Calculated electron affinity, ionisation energy and minimum direct gap of films with (010) faces that contain selenium

The table lists the electron affinity, ionisation energy and minimum direct gap of 16 films with (010) faces that contain selenium, calculated with HSE06@PBE in GPAW. Structural relaxation preceded these calculations and was performed with PBEsol.

```json
[
  {"crystal": "RbBSe3(010)", "crystal structure": "P2_1/c", "film": "6.1 Å", "electron affinity (eV)": 1.58, "ionisation energy (eV)": 4.387, "minimum direct gap (eV)": 2.912},
  {"crystal": "SnPb2TeSe2(010)", "crystal structure": "Imm2", "film": "12.4 Å", "electron affinity (eV)": 3.42, "ionisation energy (eV)": 4.374, "minimum direct gap (eV)": 0.958},
  {"crystal": "MgCdSe2(010)", "crystal structure": "Pmn2_1", "film": "8.5 Å", "electron affinity (eV)": 3.74, "ionisation energy (eV)": 6.723, "minimum direct gap (eV)": 2.984},
  {"crystal": "MgCd2HgSe4(010)", "crystal structure": "Cm", "film": "8.6 Å", "electron affinity (eV)": 4.13, "ionisation energy (eV)": 6.328, "minimum direct gap (eV)": 2.197},
  {"crystal": "Ge4Te2SeS(010)", "crystal structure": "Cm", "film": "8.0 Å", "electron affinity (eV)": 3.84, "ionisation energy (eV)": 4.889, "minimum direct gap (eV)": 1.177},
  {"crystal": "Ge3Sn3Te3SeS2(010)", "crystal structure": "Cm", "film": "18.6 Å", "electron affinity (eV)": 3.92, "ionisation energy (eV)": 4.695, "minimum direct gap (eV)": 0.775},
  {"crystal": "BiSb3Te4Se2(010)", "crystal structure": "Cm", "film": "4.2 Å", "electron affinity (eV)": 3.28, "ionisation energy (eV)": 5.203, "minimum direct gap (eV)": 1.919},
  {"crystal": "Ga4Se5S(010)", "crystal structure": "–", "film": "12 Å, S at the surface", "electron affinity (eV)": 3.82, "ionisation energy (eV)": 5.993, "minimum direct gap (eV)": 2.277},
  {"crystal": "Pb6SeS5(010)", "crystal structure": "C2/m", "film": "12.6 Å", "electron affinity (eV)": 3.37, "ionisation energy (eV)": 4.811, "minimum direct gap (eV)": 1.446},
  {"crystal": "K4SeC4S3N4(010)", "crystal structure": "–", "film": "13 Å, Se at the surface", "electron affinity (eV)": 1.40, "ionisation energy (eV)": 6.546, "minimum direct gap (eV)": 5.144},
  {"crystal": "Zn2SeS(010)", "crystal structure": "Cm", "film": "9.7 Å", "electron affinity (eV)": 3.37, "ionisation energy (eV)": 6.566, "minimum direct gap (eV)": 3.194},
  {"crystal": "Ag2Se(010)", "crystal structure": "Cmcm", "film": "15.5 Å", "electron affinity (eV)": 4.20, "ionisation energy (eV)": 5.819, "minimum direct gap (eV)": 1.618},
  {"crystal": "Ge4Sn2Te3Se3(010)", "crystal structure": "Cm", "film": "12.5 Å", "electron affinity (eV)": 3.88, "ionisation energy (eV)": 4.710, "minimum direct gap (eV)": 0.933},
  {"crystal": "Ga4TeSe5(010)", "crystal structure": "–", "film": "12 Å, Te at the surface", "electron affinity (eV)": 3.73, "ionisation energy (eV)": 5.641, "minimum direct gap (eV)": 2.109},
  {"crystal": "Ga2Se3(010)", "crystal structure": "Cc", "film": "17.5 Å", "electron affinity (eV)": 3.76, "ionisation energy (eV)": 5.899, "minimum direct gap (eV)": 2.156},
  {"crystal": "NaLiY2Se4(010)", "crystal structure": "C2/m", "film": "4.1 Å", "electron affinity (eV)": 2.29, "ionisation energy (eV)": 6.094, "minimum direct gap (eV)": 3.820}
]
```

- K4SeC4S3N4(010) has the largest minimum direct gap in the table, 5.144 eV. The smallest value, 0.775 eV, belongs to Ge3Sn3Te3SeS2(010).
- In general, the ionisation energy is higher where the minimum direct gap is larger.
- RbBSe3(010) and Ag2Se(010) are one exception. RbBSe3(010) has the larger minimum direct gap of the two, 2.912 eV compared with 1.618 eV, while its ionisation energy, 4.387 eV, is lower than that of Ag2Se(010), 5.819 eV.
- Among the crystals, the 3 that contain tin average 0.889 eV in minimum direct gap, against 2.535 eV for the remainder.